## Crystals of three elements compared by mean nearest-neighbour distance and formation energy

This table brings together 11 crystals of three elements and their mean nearest-neighbour distance and formation energy. The numbers come from PBEsol calculations run in GPAW.

| crystal | mean nearest-neighbour distance (Å) | formation energy (eV/atom) |
|---|---|---|
| LaNbO4 (Pmn2_1) | 2.02 | -2.9878 |
| HfWO4 (Pc) | 2.04 | -2.5804 |
| LiNbSe3 (R3c) | 2.48 | -0.7641 |
| LaOs4P12 (Im-3) | 2.37 | -0.7085 |
| PdPt3Si4 (Amm2) | 2.44 | -0.6409 |
| Ru4Si3Ge (Pm) | 2.44 | -0.5026 |
| W2MoSi6 (C2/m) | 2.59 | -0.4929 |
| YPt2Mo (Amm2) | 2.76 | -0.4550 |
| BaMg2Pb2 (P4/nmm) | 3.06 | -0.4301 |
| CuRhAs (P-62m) | 2.49 | -0.1694 |
| KMg9Co2 (P6/mmm) | 2.75 | 0.1418 |

A higher formation energy mostly goes with a larger mean nearest-neighbour distance here, although the trend is not strict. Not every crystal fits, though. CuRhAs has a higher formation energy than YPt2Mo (-0.1694 eV/atom against -0.4550 eV/atom), yet a smaller mean nearest-neighbour distance (2.49 Å against 2.76 Å). KMg9Co2 and BaMg2Pb2 also go against the trend: KMg9Co2 has the higher formation energy (0.1418 eV/atom against -0.4301 eV/atom), yet its mean nearest-neighbour distance of 2.75 Å is smaller than the 3.06 Å of BaMg2Pb2. Looking down the mean nearest-neighbour distance column, the largest value belongs to BaMg2Pb2 (3.06 Å) and the smallest to LaNbO4 (2.02 Å).